Calculated density, volume per atom and band gap of crystals with the half-Heusler structure

For 8 crystals with the half-Heusler structure, the table shows density, volume per atom and band gap. These are results of rSCAN calculations run in GPAW.

```
crystal,density (g/cm³),volume per atom (Å³),band gap (eV)
NiReAs,12.0,14.8,0.000
AlCuPt,10.2,15.6,0.000
VFeSb,8.0,15.9,0.591
NiReSb,12.2,16.6,0.000
ScNiSb,6.7,18.6,0.359
HfPdGe,10.5,18.9,0.666
LiZnSb,5.0,21.3,1.212
RbKTe,2.9,48.9,2.336
```

As a rule, though with exceptions, a crystal with a larger volume per atom here also has a larger band gap. Not every pair follows the tendency. NiReSb has a larger volume per atom than VFeSb (16.6 Å³ and 15.9 Å³), but its band gap is smaller (0.000 eV and 0.591 eV).